**Crystals that contain gallium and their calculated band gap and volume per atom**

The table below lists the band gap and volume per atom of 13 crystals that contain gallium, all of which were calculated with r2SCAN in VASP 6.6.1.

| crystal | structure | band gap (eV) | volume per atom (Å³) |
|---|---|---|---|
| SrAl2Ga2 | P-3m1 | 0.000 | 23.977 |
| AlGaIn2BSb5 | C2 | 0.221 | 28.909 |
| YGa2InN4 | I-4 | 1.685 | 13.908 |
| LiGa2Cd | P2/m | 0.000 | 17.730 |
| Ga2In2Sb3As | Pmm2 | 0.000 | 30.328 |
| MgZn2GaInO6 | Pm | 1.382 | 11.889 |
| GaTlTeSe | P4mm | 0.000 | 27.729 |
| ScGa2N3 | Immm | 2.139 | 10.174 |
| Al2GaSbN2 | Cm | 0.000 | 14.771 |
| AlGaIn2Sb3As | Amm2 | 0.265 | 30.316 |
| GaIn2SbAs2 | I-4m2 | 0.000 | 28.596 |
| AlGaIn2O6 | R3 | 2.776 | 10.874 |
| GaBP2 | P-4m2 | 0.689 | 15.650 |

If only the 5 crystals that contain antimony are considered, the average band gap is 0.097 eV, whereas the other crystals give an average of 1.084 eV. The volume per atom and the band gap broadly move in opposite directions, so that crystals whose volume per atom is larger usually have a smaller band gap. One pair that departs from this trend is AlGaIn2Sb3As and LiGa2Cd. Although the volume per atom of AlGaIn2Sb3As is larger (30.316 Å³ compared with 17.730 Å³), its band gap of 0.265 eV is larger than the 0.000 eV found for LiGa2Cd.